For 8 crystals of space group C2, we calculated the band gap, volume per atom and density with LDA, using VASP 6.6.1. The results are collected in the following table.

```json
[
  {"crystal": "CO2", "band gap (eV)": 7.6, "volume per atom (Å³)": 9.0, "density (g/cm³)": 2.710},
  {"crystal": "V2CdCuO7", "band gap (eV)": 0.0, "volume per atom (Å³)": 12.2, "density (g/cm³)": 4.825},
  {"crystal": "SiO2", "band gap (eV)": 5.7, "volume per atom (Å³)": 17.0, "density (g/cm³)": 1.957},
  {"crystal": "GeO2", "band gap (eV)": 3.4, "volume per atom (Å³)": 19.5, "density (g/cm³)": 2.967},
  {"crystal": "Zn2Si2SbAs3", "band gap (eV)": 0.6, "volume per atom (Å³)": 22.2, "density (g/cm³)": 4.981},
  {"crystal": "TiO2", "band gap (eV)": 3.6, "volume per atom (Å³)": 24.2, "density (g/cm³)": 1.824},
  {"crystal": "Al2GaInB2Sb6", "band gap (eV)": 0.0, "volume per atom (Å³)": 25.3, "density (g/cm³)": 5.411},
  {"crystal": "SnO2", "band gap (eV)": 2.3, "volume per atom (Å³)": 26.5, "density (g/cm³)": 3.149}
]
```

On the whole, a larger band gap tends to come with a lower density. This does not hold for CO2 and TiO2. The band gap of CO2 is larger (7.6 eV against 3.6 eV), but its density of 2.710 g/cm³ is higher than the 1.824 g/cm³ of TiO2.